Work function and density of states near the Fermi level in a set of films that contain tin

Below are the work function and density of states near the Fermi level of 8 films that contain tin. We calculated them with r2SCAN+rVV10, using VASP 6.6.1. The calculations used structures already relaxed with a different method, r2SCAN.

```
crystal         crystal structure    film  work function (eV)  DOS within 0.2 eV of the Fermi level (states/eV per atom)
SnAs(110)               rock salt   4.0 Å                5.11                                                      0.738
Cu3Sn(100)                   Pmmn   8.5 Å                4.73                                                      0.315
Si2GeSnC2(100)              I-4m2   6.9 Å                4.61                                                      0.221
Cu2Sn3(0001)             P6_3/mmc  12.6 Å                4.36                                                      0.473
PtSn4(110)                   Ccce   8.4 Å                4.35                                                      0.454
LiPd2Sn(110)              Heusler   8.9 Å                4.34                                                      0.378
LiMgPdSn(110)               F-43m   4.5 Å                3.87                                                      0.425
SnC(11-20)                   R-3m   3.5 Å                3.70                                                      0.507
```

Sorting by work function does not sort by density of states near the Fermi level. In this set they seem unrelated. Of all the crystals here, SnAs(110) has the highest density of states near the Fermi level: 0.738 states/eV per atom. At the other end sits Si2GeSnC2(100), with 0.221 states/eV per atom.